# Maximum atomic spin moments of crystals that contain oxygen, calculated values

Using VASP at the PBE0 level, I obtained the maximum atomic spin moments of 14 crystals that contain oxygen, as listed below. I took the crystal structures from earlier relaxations with PBEsol. The mean atomic mass is not a result of my calculations. It follows directly from the formula.

| crystal | structure | mean atomic mass (u) | max. spin moment of an atom (μB) |
|---|---|---|---|
| ZnNi3O4 | R-3m | 38.18 | 1.7 |
| MnSnO3 | R-3 | 44.33 | 4.6 |
| CaFe2O4 | I4_1/amd | 30.82 | 4.2 |
| MgFe2O4 | I4_1/amd | 28.57 | 4.2 |
| Gd2O3 | P-3m1 | 72.50 | 6.8 |
| PrClO | P4/nmm | 64.12 | 1.9 |
| LaGd2YO6 | P3m1 | 63.83 | 6.8 |
| Mn3Zn2O8 | C2/m | 32.58 | 3.0 |
| Nd2SeO2 | P-3m1 | 79.89 | 2.8 |
| K2FeO4 | Cmcm | 28.29 | 1.5 |
| CdFe2O4 | I4_1/amd | 41.16 | 4.2 |
| Rb2FeO4 | Cmcm | 41.54 | 1.5 |
| SmB3O6 | C2/c | 27.88 | 4.9 |
| GdYO3 | P3m1 | 58.83 | 6.8 |

Averaged over the 3 crystals that contain gadolinium, the maximum atomic spin moment is 6.8 μB. The remaining crystals average 3.1 μB. In this table I find no clear relation between the maximum atomic spin moment and the mean atomic mass.